Band gap and volume per atom: results for crystals of space group P6_3mc

This table covers 7 crystals of space group P6_3mc. Listed are band gap and volume per atom, calculated at the PBE+D3(BJ) level with the unnamed code. Unlike the other columns, mean atomic mass follows from the formula alone.

| crystal | band gap (eV) | volume per atom (Å³) | mean atomic mass (u) |
|---|---|---|---|
| SnTe2 | 0.0 | 30.46 | 124.6 |
| AgI | 1.4 | 31.11 | 117.4 |
| PtB2 | 0.0 | 9.56 | 72.2 |
| CdF2 | 2.9 | 13.80 | 50.1 |
| MgS | 3.6 | 22.27 | 28.2 |
| SiC | 2.0 | 10.28 | 20.0 |
| SiO2 | 6.2 | 9.56 | 20.0 |

The table shows a tendency for band gap to be smaller where mean atomic mass is higher. Compare MgS and SiC: MgS has the higher mean atomic mass (28.2 u, 20.0 u), yet its band gap of 3.6 eV is larger than that of SiC, 2.0 eV.